For 11 crystals of space group P2_13, density of states near the Fermi level and mean nearest-neighbour distance were calculated with r2SCAN using the unnamed code. The results are tabulated below.

```
crystal  DOS within 0.2 eV of the Fermi level (states/eV per atom)  mean nearest-neighbour distance (Å)
CrSi                                                           1.0                                 2.28
MoGe                                                           0.7                                 2.49
WGe                                                            0.6                                 2.49
VGe                                                            0.5                                 2.45
NbGe                                                           0.4                                 2.60
NiSi                                                           0.3                                 2.33
TaGe                                                           0.3                                 2.59
AlAg                                                           0.2                                 2.65
AlPd                                                           0.2                                 2.56
GaPt                                                           0.2                                 2.60
AlPt                                                           0.2                                 2.60
```

Where the density of states near the Fermi level is higher, the mean nearest-neighbour distance is mostly smaller. NbGe departs from this. Its density of states near the Fermi level is higher than that of AlPd (0.4 states/eV per atom against 0.2 states/eV per atom), yet its mean nearest-neighbour distance is larger (2.60 Å against 2.56 Å). The mean nearest-neighbour distance changes direction along the series VGe 2.45 Å, NbGe 2.60 Å, TaGe 2.59 Å.